Crystals that contain tellurium: density of states near the Fermi level and volume per atom

For 13 crystals that contain tellurium, the density of states near the Fermi level and volume per atom were calculated at the rev-vdW-DF2 level in VASP. The results are tabulated below. The mean atomic mass column was taken from the formula, not from the calculations.

| crystal | structure | mean atomic mass (u) | DOS within 0.2 eV of the Fermi level (states/eV per atom) | volume per atom (Å³) |
|---|---|---|---|---|
| Ga2Ge2Te5 | R3m | 103 | 0.298 | 27.35 |
| TiTeS | P3m1 | 69 | 0.508 | 22.65 |
| SnTe | NiAs type | 123 | 0.156 | 32.78 |
| NbWTe4 | Cm | 131 | 0.542 | 25.83 |
| NbWTe2Se2 | P-6m2 | 115 | 0.589 | 23.47 |
| Zr2Pb2Te3Se3 | Amm2 | 122 | 0.225 | 32.53 |
| HfSnTe2Se2 | Pm | 118 | 0.284 | 29.14 |
| FeTe2 | P6_3/mmc | 104 | 0.790 | 23.56 |
| YGaGe2Te5 | R3m | 105 | 0.362 | 29.33 |
| SbTeBr | P-6m2 | 110 | 0.678 | 29.04 |
| NbAlTe2Se2 | P-6m2 | 89 | 1.134 | 23.91 |
| TiWTe4 | Cm | 124 | 0.646 | 25.85 |
| V2Ge2Te5 | P-3m1 | 98 | 0.846 | 25.75 |

NbAlTe2Se2 came out with the highest density of states near the Fermi level, 1.134 states/eV per atom. At the other end, SnTe gave 0.156 states/eV per atom. As a rule, where the density of states near the Fermi level was higher, the volume per atom was smaller. SbTeBr and TiTeS went against this trend. SbTeBr had the higher density of states near the Fermi level of the two (0.678 states/eV per atom against 0.508 states/eV per atom), yet its volume per atom was larger: 29.04 Å³ against 22.65 Å³.